Table of distance to the site's neighbours and change in volume per atom for point defects in crystals that contain nitrogen

The following table gathers 9 point defects in crystals that contain nitrogen, together with their distance to the site's neighbours and change in volume per atom as calculated at the PET-MAD-S 1.6 level in UPET 0.3.1.

```
crystal	crystal structure	defect	mean distance to neighbours (Å)	change in volume (%)
W3MoN4	P-6m2	C-doped, cell of 24 atoms	2.20	0.4
MoN	P6_3/mmc	6.25% Lu	2.31	1.9
Zr4Al2CN	P-3m1	Ti-doped, cell of 32 atoms	2.17	-1.1
In8As5N3	I-4m2	Te-doped, cell of 32 atoms	2.77	1.9
V2CN	P4/mmm	B-doped, cell of 32 atoms	2.08	0.5
TaMoN	P4/nmm	C-doped, cell of 24 atoms	2.19	0.5
Sn3P2N2	P2_1/m	S-doped, cell of 28 atoms	2.86	0.6
Zr3TiN2	Amm2	Ta-doped, cell of 24 atoms	2.19	-1.4
Hf2Ti4C3N3	Cm	Si-doped, cell of 24 atoms	2.34	4.4
```

On the whole, the distance to the site's neighbours rises along with the change in volume per atom: where the change in volume per atom is larger, the distance to the site's neighbours is usually larger too. You can see an exception in B-doped V2CN and Ta-doped Zr3TiN2: B-doped V2CN has the larger change in volume per atom of the two, 0.5 % compared with -1.4 %, and still its distance to the site's neighbours (2.08 Å) is smaller than that of Ta-doped Zr3TiN2 (2.19 Å). Of all the crystals here, Si-doped Hf2Ti4C3N3 has the largest change in volume per atom (4.4 %), while Ta-doped Zr3TiN2 has the smallest (-1.4 %).